For 8 crystals of space group R-3m, the minimum optical phonon frequency and Fermi velocity were computed with PBEsol in the unnamed plane-wave code. The table shows them. The mean atomic mass is not an output of the calculations but is fixed by the formula.

```
crystal  min. optical phonon at Γ (cm⁻¹)  mean atomic mass (u)  mean Fermi velocity (×10⁵ m/s)
In2AsP                              97.5                  83.9                            7.14
AlInBi2                             55.2                 139.9                            8.70
Ti2C                               273.0                  35.9                            2.96
InCuSe2                             57.1                  84.1                            4.91
AgMo                                95.9                 101.9                            5.92
PtRh                               125.6                 149.0                            4.36
NiAg                               114.8                  83.3                            3.14
TiCrC2                             177.7                  31.0                            2.91
```

There is a tendency for the minimum optical phonon frequency to be lower in crystals whose Fermi velocity is higher. Compare In2AsP with InCuSe2: Fermi velocity 7.14 ×10⁵ m/s against 4.91 ×10⁵ m/s, minimum optical phonon frequency 97.5 cm⁻¹ against 57.1 cm⁻¹. The Fermi velocity of In2AsP is higher, and still its minimum optical phonon frequency is higher.

The minimum optical phonon frequency is highest for Ti2C (273.0 cm⁻¹) and lowest for AlInBi2 (55.2 cm⁻¹). Of the crystals, 3 contain indium. Their mean minimum optical phonon frequency is 69.9 cm⁻¹, that of the others 157.4 cm⁻¹.